## Crystals of space group P-6m2: densities of states near the Fermi level from calculation

Using VASP 6.6.1, the densities of states near the Fermi level of the 11 crystals of space group P-6m2 collected in this table were computed with r2SCAN+rVV10. Prior to computing the properties, each structure was relaxed with PBEsol. As for the mean atomic mass, it is fixed by the formula and does not depend on the calculations.

| crystal | mean atomic mass (u) | DOS within 0.2 eV of the Fermi level (states/eV per atom) |
|---|---|---|
| ScTi6V | 47.9 | 0.94 |
| WMoN2 | 77.0 | 0.50 |
| ScTi6Mo | 53.5 | 1.19 |
| TaNb4N5 | 62.3 | 0.07 |
| ScTi6Ta | 64.1 | 0.92 |
| Fe7Co | 56.2 | 1.03 |
| Ni3Au3Sn2 | 125.6 | 0.55 |
| ZrVN2 | 42.5 | 0.48 |
| Ru4Mo | 100.0 | 0.90 |
| ZrTiN2 | 41.8 | 0.26 |
| ScTi6Nb | 53.1 | 0.96 |

Among these crystals, ScTi6Mo has the highest density of states near the Fermi level, 1.19 states/eV per atom, and TaNb4N5 the lowest density of states near the Fermi level, 0.07 states/eV per atom. For these entries, knowing the mean atomic mass does not allow the density of states near the Fermi level to be judged in any clear way. The series ScTi6V 0.94 states/eV per atom, ScTi6Nb 0.96 states/eV per atom, ScTi6Ta 0.92 states/eV per atom shows no consistent rise or fall of the density of states near the Fermi level as one element is exchanged for those below it in its group. Averaged over the 4 entries that contain nitrogen, the density of states near the Fermi level is 0.33 states/eV per atom, whereas the remaining crystals average 0.93 states/eV per atom.